## Transverse speed of sound and Young's modulus for crystals that contain yttrium

For 10 crystals that contain yttrium we calculated the transverse speed of sound and Young's modulus with MACE-MPA-0 in MACE 0.3.16. The values are set out in the following table.

```
crystal            transverse speed of sound (km/s)  Young's modulus (GPa)
Ce2LuYO6 (Pm)                                  1.87                  72.04
LaYAu2O4 (P-3m1)                               1.89                  76.56
YMg2NbO6 (Cc)                                  2.87                  88.63
La2YScO6 (Pm)                                  2.69                  93.49
Y3AlO (Pm-3m)                                  3.34                 128.84
YAl3 (Cu3Au type)                              4.08                 142.47
LaLu2YO6 (P-3m1)                               2.85                 154.44
YAl3PN3 (Cm)                                   4.13                 158.91
Y4InN5 (R-3m)                                  3.98                 243.45
Y4Hf3SnO14 (R-3m)                              3.73                 249.50
```

- There is a general tendency for the Young's modulus to be higher where the transverse speed of sound is higher.
- This does not hold for every pair. Y3AlO has the higher transverse speed of sound (3.34 km/s against 2.85 km/s for LaLu2YO6), yet its Young's modulus is lower: 128.84 GPa against 154.44 GPa.
- The comparison of YAl3 with Y4Hf3SnO14 also runs counter to the pattern. The transverse speed of sound is higher for YAl3 (4.08 km/s against 3.73 km/s), whereas the Young's modulus of YAl3 is lower (142.47 GPa against 249.50 GPa).
- For the 7 entries that contain oxygen, the mean transverse speed of sound is 2.75 km/s. The remaining entries have a mean of 4.06 km/s.